The following table holds elastic constant C13, Debye temperature, effective electron mass and estimated Vickers hardness of 13 crystals of space group P3m1, as computed with PBE in CP2K 2026.2.

| crystal | C13 (GPa) | elastic Debye temperature (K) | electron mass (mₑ) | estimated Vickers hardness (GPa) |
|---|---|---|---|---|
| GaB2PN2 | 72.8 | 808 | 0.328 | 17.4 |
| AlB2PN2 | 65.2 | 1019 | 0.404 | 20.2 |
| SiSnC2 | 45.7 | 654 | 0.338 | 17.8 |
| GaBPN | 43.5 | 751 | 0.222 | 17.9 |
| AlB2SbP2 | 38.7 | 572 | 0.341 | 11.4 |
| Al2InP3 | 38.0 | 420 | 0.355 | 6.2 |
| Al3AsP2 | 36.9 | 481 | 0.325 | 6.9 |
| GaBP2 | 35.0 | 605 | 0.325 | 12.0 |
| Al3As2P | 34.4 | 429 | 0.327 | 6.5 |
| Al2InSbP2 | 31.3 | 336 | 0.096 | 5.1 |
| Al3SbAs2 | 29.4 | 344 | 0.091 | 5.4 |
| Ga2AsP | 28.9 | 363 | 0.061 | 6.6 |
| SiGe | 25.7 | 448 | 0.282 | 8.4 |

We see a general tendency for a higher elastic constant C13 to go with a larger effective electron mass. Not every pair follows the pattern. For GaBPN and Al3As2P, the elastic constants C13 are 43.5 GPa and 34.4 GPa, so GaBPN has the higher elastic constant C13, yet the effective electron masses are 0.222 mₑ and 0.327 mₑ, and the effective electron mass of GaBPN is the smaller one. We split the table: 3 crystals contain antimony and average 0.176 mₑ for the effective electron mass, the remaining ones 0.297 mₑ. Some of these crystals exist only on paper, and calculations like these do not show which of them can be made.